**Values of mean nearest-neighbour distance and density in crystals of space group R-3m that contain tellurium**

Using SIESTA 5.4.2 and vdW-DF-C09, we obtained the mean nearest-neighbour distance and density of 9 crystals of space group R-3m that contain tellurium, listed in the table that follows. We include the mean atomic mass for reference. It is obtained from the formula, not computed.

| crystal | mean nearest-neighbour distance (Å) | density (g/cm³) | mean atomic mass (u) |
|---|---|---|---|
| MgZnTe2 | 2.88 | 5.83 | 86.22 |
| Sb2Te3 | 3.07 | 6.38 | 125.26 |
| ZrTe2 | 2.90 | 6.43 | 115.47 |
| Ga2Te3 | 2.82 | 6.46 | 104.45 |
| Sb10Te3 | 3.00 | 6.50 | 123.11 |
| In2Te3 | 2.97 | 6.64 | 122.49 |
| NiSb2Te4 | 2.87 | 7.02 | 116.09 |
| GeBi2Te4 | 3.05 | 7.38 | 143.00 |
| Bi2Te3 | 3.12 | 7.72 | 160.15 |

On the whole, the mean atomic mass rises with the mean nearest-neighbour distance. MgZnTe2 and Ga2Te3 run against this pattern. MgZnTe2 has the larger mean nearest-neighbour distance (2.88 Å vs. 2.82 Å), and still its mean atomic mass, 86.22 u, is lower than the 104.45 u found for Ga2Te3. With a nearly equal mean nearest-neighbour distance (2.88 Å versus 2.87 Å), MgZnTe2 and NiSb2Te4 still have a markedly different mean atomic mass, 86.22 u versus 116.09 u.